This section looks at 11 films with (0001) faces. For each of them, the mean nearest-neighbour distance and surface energy were calculated with PET-OMAD-S, using UPET 0.3.1.

```
crystal         crystal structure    film  mean nearest-neighbour distance (Å)  surface energy (J/m²)
BaSn3(0001)              P6_3/mmc   5.4 Å                                 3.20                  0.359
Sc(0001)                      hcp  12.7 Å                                 3.10                  1.162
Sb(0001)                     R-3m   7.4 Å                                 2.91                  0.260
Ge(0001)                 P6_3/mmc  17.4 Å                                 2.89                  0.384
RbMo3Te3(0001)             P6_3/m  11.4 Å                                 2.82                  0.760
Ti(0001)                      hcp   6.9 Å                                 2.77                  1.966
Ti3Ga(0001)              P6_3/mmc  11.5 Å                                 2.74                  1.884
GaRu3(0001)              P6_3/mmc  10.8 Å                                 2.61                  1.974
TaSi2(0001)                P6_422  10.9 Å                                 2.55                  2.258
Mn(0001)                      hcp   4.0 Å                                 2.31                  3.040
GaInO3(0001)                  R-3   4.7 Å                                 1.99                  1.258
```

The mean nearest-neighbour distance and the surface energy tend to move in opposite directions, so a larger mean nearest-neighbour distance usually comes with a lower surface energy. An exception is GaRu3(0001): its mean nearest-neighbour distance is larger than that of GaInO3(0001) (2.61 Å against 1.99 Å), yet its surface energy is higher (1.974 J/m² against 1.258 J/m²). Of the crystals in the table, BaSn3(0001) has the largest mean nearest-neighbour distance, at 3.20 Å, and GaInO3(0001) has the smallest mean nearest-neighbour distance, at 1.99 Å.